### Crystals of space group R-3m, calculated mean nearest-neighbour distance and formation energy

This page collects calculated mean nearest-neighbour distance and formation energy for 12 crystals of space group R-3m. The calculations used MACE-MPA-0 in MACE 0.3.16. Note on the mass column: these values come from the formulas, not from the calculations.

| crystal | mean nearest-neighbour distance (Å) | mean atomic mass (u) | formation energy (eV/atom) |
|---|---|---|---|
| ZrHfSe4 | 2.71 | 97.6 | −1.086 |
| Eu2TeO | 2.78 | 111.9 | −2.066 |
| Ti3Zn2O8 | 1.97 | 31.0 | −2.628 |
| BaP2C | 2.03 | 52.8 | −0.029 |
| TiVN2 | 2.07 | 31.7 | −1.411 |
| CaAg4Bi2 | 2.98 | 127.1 | −0.182 |
| SrLi4P2 | 2.61 | 25.3 | −0.841 |
| Sc2AsSe | 2.72 | 61.0 | −1.541 |
| HfSnO4 | 2.19 | 60.2 | −2.615 |
| BaBeTe2 | 2.97 | 100.4 | −0.590 |
| Cu3Pd3Sn2 | 2.68 | 93.4 | −0.271 |
| AlMo | 2.77 | 61.5 | −0.009 |

The mean nearest-neighbour distance ranges from 1.97 Å for Ti3Zn2O8 to 2.98 Å for CaAg4Bi2. The mean nearest-neighbour distance tends to follow the mean atomic mass. Higher values of one mostly come with higher values of the other. BaP2C breaks the pattern when set beside SrLi4P2. Its mean atomic mass is higher (52.8 u against 25.3 u). Its mean nearest-neighbour distance, however, is smaller (2.03 Å against 2.61 Å). ZrHfSe4 and AlMo are another exception. ZrHfSe4 has the higher mean atomic mass, with 97.6 u against 61.5 u. Yet its mean nearest-neighbour distance is smaller, with 2.71 Å against 2.77 Å.